For 6 crystals that contain lanthanum, the electronic permittivity and birefringence were calculated with PBE, using Quantum ESPRESSO 7.5, and the results are collected in the table. Structural relaxation was not part of these runs. It had been done before, with PBEsol. The column of mean atomic mass comes from the formula, not from the calculations.

| crystal | electronic relative permittivity | birefringence, extraordinary less ordinary index | mean atomic mass (u) |
|---|---|---|---|
| LaAlO3 (I4/mcm) | 4.706 | 0.0322 | 42.78 |
| LaAlO3 (R-3c) | 4.699 | -0.0185 | 42.78 |
| LaYCl6 (P-6) | 3.897 | 0.0856 | 55.06 |
| LaCl3 (P6_3/m) | 3.862 | 0.0889 | 61.31 |
| La2O3 (P-3m1) | 4.792 | -0.0183 | 65.16 |
| Ba2LaTaO6 (Fm-3m) | 4.628 | 0.0000 | 69.05 |

Of all crystals in the table, LaCl3 has the highest birefringence, at 0.0889, and LaAlO3 (R-3c) the lowest, at -0.0185. Crystals with a higher electronic permittivity tend to have a lower birefringence. LaAlO3 (I4/mcm) and LaAlO3 (R-3c) go against this tendency: LaAlO3 (I4/mcm) has the higher electronic permittivity (4.706 against 4.699), yet its birefringence is higher, 0.0322 against -0.0185. Although LaAlO3 (I4/mcm) (4.706) and LaAlO3 (R-3c) (4.699) hardly differ in electronic permittivity, the birefringence is 0.0322 for the first and -0.0185 for the second.